The table below gathers 9 crystals of space group P312 and gives their lattice parameter a, maximum zone-centre phonon frequency without LO shift and minimum direct gap, all calculated with PBEsol in VASP.

| crystal | a (Å) | max. phonon at Γ, no LO shift (cm⁻¹) | minimum direct gap (eV) |
|---|---|---|---|
| HfGeO4 | 5.988 | 1034.90 | 4.48 |
| CdMoSiO6 | 4.934 | 781.52 | 2.13 |
| CaZrMoO6 | 5.305 | 742.36 | 2.88 |
| CaMoSnO6 | 5.289 | 731.60 | 2.20 |
| MoSnPbO6 | 5.361 | 718.49 | 0.75 |
| CaBiAsO6 | 5.222 | 643.87 | 1.85 |
| SrBiAsO6 | 5.262 | 643.41 | 1.80 |
| BaBiAsO6 | 5.295 | 637.34 | 1.80 |
| CdSnPbCl6 | 6.970 | 250.15 | 1.68 |

No consistent relation between the lattice parameter a and the minimum direct gap emerges from these values. The series CaBiAsO6 5.222 Å, SrBiAsO6 5.262 Å, BaBiAsO6 5.295 Å shows how the lattice parameter a increases step by step as one element is swapped for its heavier group neighbours. Averaged over the 3 crystals that contain tin, the lattice parameter a comes to 5.873 Å. The remaining crystals average 5.334 Å.